**Values of formation energy and net spin moment per atom for crystals of space group Fm-3m**

Calculations with PBE in VASP gave formation energy and net spin moment per atom for 8 crystals of space group Fm-3m. The table collects the results.

\begin{tabular}{lrr}
\hline
crystal & formation energy (eV/atom) & net moment per atom (μB) \\
\hline
Sc2Ni21B6 & -0.378 & 0.000 \\
Nb6Fe16Si7 & -0.441 & 0.000 \\
Ce2ZrZnO6 & -2.685 & 0.200 \\
Ta6Fe16Si7 & -0.469 & 0.000 \\
V6Fe16Si7 & -0.306 & 0.479 \\
Zr3V & 0.170 & 0.432 \\
Fe3Pb & 0.417 & 1.737 \\
Nb2Ni21B6 & -0.313 & 0.000 \\
\hline
\end{tabular}

In most pairs of crystals, the one with the larger net spin moment per atom also has the higher formation energy. The tendency fails for Ce2ZrZnO6 and Sc2Ni21B6. The net spin moment per atom is 0.200 μB for Ce2ZrZnO6 and 0.000 μB for Sc2Ni21B6. The formation energy is −2.685 eV/atom for Ce2ZrZnO6 and −0.378 eV/atom for Sc2Ni21B6, so that of Ce2ZrZnO6 is lower.